Listed below are band gap and mean nearest-neighbour distance of 8 crystals of three elements. All values were calculated with PBE using the unnamed plane-wave code.

| crystal | structure | band gap (eV) | mean nearest-neighbour distance (Å) |
|---|---|---|---|
| HgCdSe2 | Pmn2_1 | 0.00 | 2.69 |
| Hf2CN | P-3m1 | 0.00 | 2.30 |
| HfNbO4 | Pmmn | 0.00 | 2.05 |
| ZrTiO4 | Pmma | 2.06 | 2.00 |
| FeCoB2 | Pmc2_1 | 0.00 | 1.96 |
| ScCoO3 | R-3c | 0.42 | 1.93 |
| Al7BN8 | P3m1 | 3.79 | 1.80 |
| ScBN2 | P3m1 | 2.16 | 1.73 |

As a rule, though not in every case, the crystals with a larger band gap have a smaller mean nearest-neighbour distance. ZrTiO4 and FeCoB2 go against this tendency. The band gap of ZrTiO4 is 2.06 eV and that of FeCoB2 is 0.00 eV, but the mean nearest-neighbour distance of ZrTiO4, 2.00 Å, is larger than that of FeCoB2, 1.96 Å. The band gap averages 1.98 eV among the 3 crystals that contain boron and 0.50 eV among the rest.